This table holds mean nearest-neighbour distance and bulk modulus for 10 crystals of four elements. The values come from SevenNet-l3i5 calculations in SevenNet 0.13.0.

```
crystal             mean nearest-neighbour distance (Å)  bulk modulus (GPa)
MgZnAl4Se8 (F-43m)                                 2.54               67.31
VAlAg4O6 (F222)                                    2.01               92.77
ScNbPb2O6 (Amm2)                                   2.05               93.40
GaB3Sb2P2 (R3m)                                    2.11               97.25
Ni2Cu3AgSn2 (Pm)                                   2.59              118.34
AlGa5AsN5 (Cm)                                     1.99              132.16
CaSc2ZrO6 (R3)                                     2.10              147.72
Mn6GaAuC2 (P4/mmm)                                 2.10              171.86
K3Ta2NbO9 (P-3m1)                                  2.18              181.25
Cr6PdRuN2 (P4/mmm)                                 2.07              272.19
```

The mean nearest-neighbour distance ranges from 1.99 Å for AlGa5AsN5 to 2.59 Å for Ni2Cu3AgSn2. No clear trend links bulk modulus and mean nearest-neighbour distance across these crystals.